**Table of density of states near the Fermi level and degree of spin polarisation near the Fermi level for crystals of space group P3m1**

FLEUR MaX-R8.1 was used to calculate the density of states near the Fermi level and degree of spin polarisation near the Fermi level of 10 crystals of space group P3m1 with LDA (VWN), and the results were entered in the table. Structural relaxation had been carried out earlier with a different method, PBEsol.

```
crystal      DOS within 0.2 eV of the Fermi level (states/eV per atom)  degree of spin polarisation (%)
InCoAgPd3                                                         1.27                               72
CoCuAg                                                            0.92                               65
MnMoSeS                                                           0.76                               12
AlCoAg2                                                           0.67                               34
Mn3Ni2PtSb3                                                       0.25                               93
AlCoCu                                                            0.90                               39
Co5CuAg2                                                          0.90                               61
Co5CuPt2                                                          0.89                               60
Co2RhMo                                                           1.13                               19
AlCoCu2                                                           0.75                               34
```

Between the density of states near the Fermi level and the degree of spin polarisation near the Fermi level, the table revealed no consistent tendency. The degree of spin polarisation near the Fermi level ranged from 12 % for MnMoSeS to 93 % for Mn3Ni2PtSb3.